### Calculated surface energy, ionisation energy, electron affinity and band gap of films that contain fluorine

All entries are calculated values: the surface energy, ionisation energy, electron affinity and band gap of 7 films that contain fluorine, computed with LDA using Quantum ESPRESSO.

| crystal | crystal structure | film | surface energy (J/m²) | ionisation energy (eV) | electron affinity (eV) | band gap (eV) |
|---|---|---|---|---|---|---|
| LiF(001) | rock salt | 5.9 Å | 0.494 | 8.02 | 0.87 | 7.149 |
| Cs2ZrF6(10-10) | P-3m1 | 16.1 Å | 0.239 | 7.64 | 0.80 | 6.844 |
| Cs2NaScF6(110) | Fm-3m | 6.1 Å | 0.474 | 7.96 | 1.99 | 5.972 |
| RbF(001) | rock salt | 8.2 Å | 0.237 | 6.10 | 1.00 | 5.101 |
| MgZnF4(100) | Cmmm | 12.9 Å | 0.713 | 9.29 | 4.80 | 4.489 |
| CaHfO2F2(11-20) | R3m | 5.5 Å | 1.004 | 7.31 | 2.90 | 4.407 |
| PbF2(111) | fluorite | 17.0 Å | 0.328 | 6.67 | 2.62 | 4.054 |

Band gap and electron affinity are negatively correlated in this set: crystals whose band gap is larger mostly have a smaller electron affinity. One exception concerns MgZnF4(100) and PbF2(111). The band gap is larger for MgZnF4(100) (4.489 eV) than for PbF2(111) (4.054 eV), whereas the electron affinity is larger for MgZnF4(100) (4.80 eV) than for PbF2(111) (2.62 eV). Although the band gap of MgZnF4(100), 4.489 eV, is almost equal to that of CaHfO2F2(11-20), 4.407 eV, their electron affinities differ clearly, at 4.80 eV and 2.90 eV.